**Record of ionisation energy and band gap for films with (100) faces**

The table below lists the ionisation energy and band gap of 9 films with (100) faces, all calculated with HSE06@PBE in GPAW 26.7.0. Structures used here came from an earlier relaxation with PBE.

| crystal | crystal structure | film | ionisation energy (eV) | band gap (eV) |
|---|---|---|---|---|
| Si3Ge2(100) | C2/m | 17.1 Å, H-capped | 4.9 | 1.454 |
| Al3AsP2(100) | I-4m2 | 9.9 Å | 6.0 | 1.582 |
| Si(100) | C2/m | 10.4 Å, H-capped | 5.2 | 1.756 |
| SiGe(100) | Pmma | 5.9 Å, H-capped | 5.1 | 2.189 |
| GaAlN2(100) | Pca2_1 | 5.5 Å | 6.5 | 3.345 |
| LiAg3Cl4(100) | C2/m | 6.4 Å | 7.0 | 3.422 |
| CaH2(100) | Pnma | 14.8 Å | 5.9 | 4.252 |
| Al2O3(100) | C2/m | 11.6 Å | 8.3 | 6.090 |
| SiO2(100) | – | 13 Å, O at the surface | 9.9 | 6.533 |

The band gap was largest for SiO2(100) (6.533 eV) and smallest for Si3Ge2(100) (1.454 eV). Crystals with a higher ionisation energy mostly had a larger band gap as well. One case ran the other way: Al3AsP2(100), with the higher ionisation energy (6.0 eV against 5.1 eV for SiGe(100)), had a band gap of 1.582 eV, smaller than the 2.189 eV of SiGe(100).